Crystals that contain magnesium, calculated bulk modulus, transverse speed of sound, formation energy and Poisson's ratio

Listed below are the bulk modulus, transverse speed of sound, formation energy and Poisson's ratio of 9 crystals that contain magnesium. All values were obtained from calculations with MACE-MPA-0 in MACE 0.3.16.

```
crystal       structure  bulk modulus (GPa)  transverse speed of sound (km/s)  formation energy (eV/atom)  Poisson's ratio
Mg2ZnCdAgAu        P3m1               59.09                             1.330                       -0.22             0.39
MgCd             P4/mmm               36.68                             1.473                       -0.09             0.36
Mg4CdTe4Se         R-3m               44.40                             2.066                       -0.78             0.29
Mg3CdO4           P-4m2              101.10                             3.105                       -2.33             0.33
MgCdSi2P4           I-4               80.83                             3.179                       -0.33             0.33
MgGe2SnO7            C2              132.97                             3.202                       -2.02             0.34
BaLi2MgAsPO8         P3               83.65                             3.537                       -2.49             0.25
Mg4SiPbO8         F-43m              143.14                             3.825                       -2.44             0.29
MgS           rock salt               74.69                             4.322                       -1.43             0.23
```

Crystals with a higher Poisson's ratio mostly have a lower transverse speed of sound. MgGe2SnO7 and Mg4CdTe4Se run against this tendency. Although MgGe2SnO7 has the higher Poisson's ratio (0.34, compared with 0.29 for Mg4CdTe4Se), its transverse speed of sound of 3.202 km/s is higher than the 2.066 km/s of Mg4CdTe4Se. Mg2ZnCdAgAu is found to have the highest Poisson's ratio in the table (0.39), while MgS has the lowest (0.23). The 5 crystals that contain cadmium have a mean Poisson's ratio of 0.34, the others one of 0.28. Some of the crystals considered here exist only on paper, and calculations of this kind give no indication of whether all of them can be made.